**Calculated volumes per atom of crystals that contain potassium**

For this exercise I calculated the volumes per atom of 7 crystals that contain potassium with PBE+U, running VASP, and collected the results in the table below. The formula alone fixes the mean atomic mass, so this column does not depend on the calculations.

| crystal | structure | mean atomic mass (u) | volume per atom (Å³) |
|---|---|---|---|
| Rb2KGdCl6 | Fm-3m | 58 | 36.4 |
| K6ZnS4 | P6_3mc | 39 | 29.4 |
| RbKMnF4 | P4/mmm | 36 | 18.0 |
| K2NaCr3F12 | R-3m | 27 | 16.1 |
| KMnPO4 | P-1 | 27 | 15.9 |
| KMn2As2O8 | R-3 | 33 | 15.8 |
| KYVO4 | Pbcm | 35 | 13.7 |

Of all entries, Rb2KGdCl6 has the largest volume per atom, at 36.4 Å³, and KYVO4 the smallest, at 13.7 Å³. A larger volume per atom tends to come with a higher mean atomic mass here, although the pattern is not strict. Compare K2NaCr3F12 with KYVO4: with volume per atom values of 16.1 Å³ and 13.7 Å³, the volume per atom of K2NaCr3F12 is larger. Its mean atomic mass, however, is lower, at 27 u against 35 u. Among the 3 crystals that contain oxygen, the volume per atom averages 15.1 Å³. The remaining crystals average 25.0 Å³.